Table of maximum atomic spin moment and outward shift of the neighbours: point defects in crystals that contain oxygen

This entry records maximum atomic spin moment and outward shift of the neighbours for 21 point defects in crystals that contain oxygen. None of the values are measured: each comes from a PBEsol calculation in VASP.

| crystal | crystal structure | defect | max. spin moment of an atom (μB) | mean outward shift of neighbours (Å) |
|---|---|---|---|---|
| Mn2In2O7 | Fd-3m | Mn-on-In antisite, cell of 44 atoms | 3.868 | -0.18 |
| CrBO3 | R-3c | Cr-on-B antisite, cell of 40 atoms | 2.856 | 0.20 |
| CoCO3 | R-3c | C vacancy, cell of 29 atoms | 2.328 | 0.40 |
| CrO2 | P4_2/mnm | Cr vacancy, cell of 23 atoms | 1.870 | 0.17 |
| MgV2O6 | C2/m | O vacancy (3-fold site), cell of 26 atoms | 1.269 | 0.15 |
| YTaSi2O8 | I-4m2 | Si vacancy (site 1 of 2), cell of 35 atoms | 0.602 | 0.10 |
| ZrHfO4 | I-4m2 | Zr vacancy, cell of 29 atoms | 0.502 | 0.20 |
| SnO2 | I4_1/amd | Sn vacancy, cell of 29 atoms | 0.480 | 0.22 |
| ZrTi3O8 | Cmmm | Ti vacancy (site 2 of 2), cell of 23 atoms | 0.466 | 0.20 |
| HfTi3O8 | P2/m | O vacancy (site 3 of 4), cell of 23 atoms | 0.440 | 0.20 |
| Sc2AlInO6 | R3 | In vacancy, cell of 39 atoms | 0.436 | 0.18 |
| Ga2O3 | Ia-3 | Ga vacancy (site 1 of 2), cell of 39 atoms | 0.425 | 0.13 |
| InGaZnO4 | R3m | In vacancy, cell of 27 atoms | 0.422 | 0.21 |
| AlGaO3 | R32 | Al vacancy, cell of 39 atoms | 0.323 | 0.17 |
| MgZnO2 | Pmc2_1 | Mg vacancy, cell of 31 atoms | 0.270 | 0.25 |
| LaLuO3 | P-3m1 | Lu vacancy, cell of 29 atoms | 0.244 | 0.21 |
| MgZn4O5 | Cm | Zn vacancy (site 3 of 4), cell of 29 atoms | 0.225 | 0.21 |
| MgZnGe2O6 | R3 | Zn vacancy, cell of 39 atoms | 0.202 | 0.08 |
| Mg2ZnCdO4 | R-3m | Cd vacancy, cell of 31 atoms | 0.146 | 0.07 |
| CsPH2O4 | P2_1/m | Cs vacancy, cell of 31 atoms | 0.137 | -0.02 |
| Li2ZrWO6 | R3 | Li vacancy (6-fold site), cell of 39 atoms | 0.089 | 0.12 |

No obvious pattern links the maximum atomic spin moment of these crystals to their outward shift of the neighbours. Of the crystals listed, the Mn-on-In antisite in Mn2In2O7 has the largest maximum atomic spin moment, at 3.868 μB, whilst the Li vacancy in Li2ZrWO6 has the smallest, at 0.089 μB.